Below are 12 crystals that contain selenium. Their minimum direct gaps come from HSE06@PBE calculations carried out in GPAW 26.7.0. All structures were taken after a relaxation with r2SCAN+rVV10. The mean atomic mass is not a result of the calculations. It follows from the formula.

| crystal | structure | mean atomic mass (u) | minimum direct gap (eV) |
|---|---|---|---|
| ZrHf2Se5S | P3m1 | 97.2 | 2.2 |
| GeSb2Te3Se | Pm | 111.1 | 0.6 |
| PbSe | Cmcm | 143.1 | 1.2 |
| Pb4Bi4Te5Se5 | Pm | 149.9 | 1.0 |
| PtSnSe2S2 | Pm | 89.3 | 1.7 |
| Pb3SeO6 | Cmcm | 79.7 | 3.2 |
| Pb2SeS | P4/nmm | 131.4 | 0.6 |
| ZnPbSe2 | Cm | 107.6 | 1.6 |
| MgPbSe2 | Cm | 97.4 | 1.4 |
| CdPbSe2 | Cm | 119.4 | 1.4 |
| Ge2TeSe | Pmc2_1 | 88.0 | 1.2 |
| W4TeSe3S4 | Pm | 102.3 | 1.6 |

Crystals with a larger minimum direct gap mostly have a lower mean atomic mass. The tendency does not hold for ZnPbSe2 and Ge2TeSe. Although ZnPbSe2 has the larger minimum direct gap, 1.6 eV compared with 1.2 eV, its mean atomic mass of 107.6 u is higher than the 88.0 u of Ge2TeSe.